This table gives surface energy, band gap and ionisation energy for 16 films with (100) faces that contain antimony. They were computed in VASP 6.6.1 at the PBE level.

| crystal | crystal structure | film | surface energy (J/m²) | band gap (eV) | ionisation energy (eV) |
|---|---|---|---|---|---|
| LaSbTe(100) | P4/nmm | 4.4 Å | 0.5 | 0.17 | 4.890 |
| AlIn2Sb3(100) | I-4m2 | 6.9 Å | 0.4 | 0.17 | 4.653 |
| Ga3Sb2P(100) | I-4m2 | 8.5 Å | 0.5 | 0.34 | 4.542 |
| GaInSbAs(100) | Pmm2 | 10.9 Å | 0.3 | 0.43 | 4.524 |
| Li2AgSb(100) | Cmcm | 8.1 Å | 0.4 | 0.46 | 3.445 |
| Ga3SbAs2(100) | I-4m2 | 8.4 Å | 0.5 | 0.63 | 4.674 |
| Ga5Sb2As3(100) | C2 | 18.8 Å | 0.7 | 0.67 | 4.325 |
| In5Sb4As(100) | I-4m2 | 4.7 Å | 0.3 | 0.80 | 4.806 |
| Ga3SbAsP(100) | Imm2 | 4.1 Å | 0.4 | 0.84 | 4.718 |
| AlGa4SbAs4(100) | Imm2 | 4.1 Å | 0.4 | 0.99 | 4.860 |
| Ga5Sb4As(100) | Imm2 | 4.3 Å | 0.4 | 1.00 | 4.895 |
| LaSbSe2O(100) | P4/nmm | 4.1 Å | 0.2 | 1.12 | 5.584 |
| Ga5SbP4(100) | Imm2 | 8.0 Å | 0.6 | 1.17 | 5.152 |
| In5Sb2As3(100) | Imm2 | 4.5 Å | 0.3 | 1.27 | 4.981 |
| Al4InSb5(100) | Imm2 | 4.5 Å | 0.4 | 1.40 | 5.075 |
| PbSbClO2(100) | Cmcm | 5.7 Å | 0.4 | 1.96 | 6.230 |

PbSbClO2(100) has the highest ionisation energy, 6.230 eV, while Li2AgSb(100) has the lowest, 3.445 eV. Across the table, the ionisation energy tends to be higher in crystals whose band gap is larger. Ga5Sb2As3(100) departs from this pattern relative to LaSbTe(100). Its band gap is larger, 0.67 eV against 0.17 eV, while its ionisation energy is lower, 4.325 eV against 4.890 eV.